Collected below are the density and minimum direct gap of 10 crystals that contain aluminium, obtained from PBE calculations carried out with VASP 6.6.1. Unlike the other columns, the mean atomic mass requires no calculation, since it is fixed by the formula.

| crystal | mean atomic mass (u) | density (g/cm³) | minimum direct gap (eV) |
|---|---|---|---|
| KLuTaAlO6 (P4mm) | 51.8 | 7.2 | 2.5 |
| AlBiO3 (P6_3/mmc) | 56.8 | 7.2 | 1.6 |
| VAlAg4O6 (F222) | 50.4 | 6.7 | 0.2 |
| Al3In5O12 (P1) | 42.4 | 6.5 | 1.9 |
| AlAgTeSe (Cc) | 85.4 | 5.0 | 1.0 |
| ScAlCu2O4 (P2/m) | 32.9 | 4.7 | 2.1 |
| Al2Ga2PN3 (Fmm2) | 33.3 | 4.2 | 1.2 |
| ScNb2AlO8 (Cm) | 32.1 | 4.1 | 3.6 |
| Al5Sb4As (Imm2) | 69.7 | 4.0 | 0.9 |
| RbAlSiO4 (P6_3) | 29.2 | 3.1 | 4.6 |

Crystals with a larger minimum direct gap tend to have a lower mean atomic mass. The tendency is not without exceptions. Thus KLuTaAlO6 has a larger minimum direct gap than Al2Ga2PN3 (2.5 eV against 1.2 eV), yet its mean atomic mass is higher: 51.8 u compared with 33.3 u. The largest minimum direct gap in the table, 4.6 eV, belongs to RbAlSiO4, whereas VAlAg4O6 has the smallest, 0.2 eV.